### Crystals that contain yttrium: maximum atomic spin moment and formation energy

For 12 crystals that contain yttrium, the maximum atomic spin moment and formation energy given below were calculated with PBE using GPAW. Mean atomic mass is fixed by the formula and needs no calculation.

| crystal | mean atomic mass (u) | max. spin moment of an atom (μB) | formation energy (eV/atom) |
|---|---|---|---|
| YFeTe3 (cubic perovskite) | 105.51 | 2.3 | -0.133 |
| YMn6Ge4Sn2 (P-6m2) | 72.81 | 2.1 | -0.198 |
| YFeNi4Se8 (F-43m) | 72.24 | 2.9 | -0.371 |
| YCoCu (Imma) | 70.46 | 0.8 | -0.162 |
| YFeCu (Imma) | 69.43 | 1.8 | -0.055 |
| Y2Fe5Ni5 (Amm2) | 62.54 | 2.4 | -0.194 |
| CeYZn2Cu2P4 (Pc) | 61.08 | 0.7 | -0.776 |
| LaYCr2O6 (P4/mmm) | 42.78 | 2.5 | -2.595 |
| Y2MnNiO6 (P-6m2) | 38.74 | 3.4 | -2.385 |
| Y4Ti2MnCuO12 (P-1) | 38.09 | 3.6 | -2.913 |
| Y2TiMnO6 (P2_1/m) | 37.66 | 4.2 | -2.963 |
| YFeNi4O8 (F-43m) | 36.25 | 3.5 | -1.274 |

CeYZn2Cu2P4 has the smallest maximum atomic spin moment (0.7 μB), and Y2TiMnO6 the largest (4.2 μB). In most cases the formation energy is lower where the maximum atomic spin moment is larger. YFeTe3 departs from this: its maximum atomic spin moment is larger than that of CeYZn2Cu2P4 (2.3 μB against 0.7 μB), yet its formation energy is higher (-0.133 eV/atom against -0.776 eV/atom). The maximum atomic spin moment averages 3.4 μB among the 5 crystals that contain oxygen and 1.9 μB among the rest.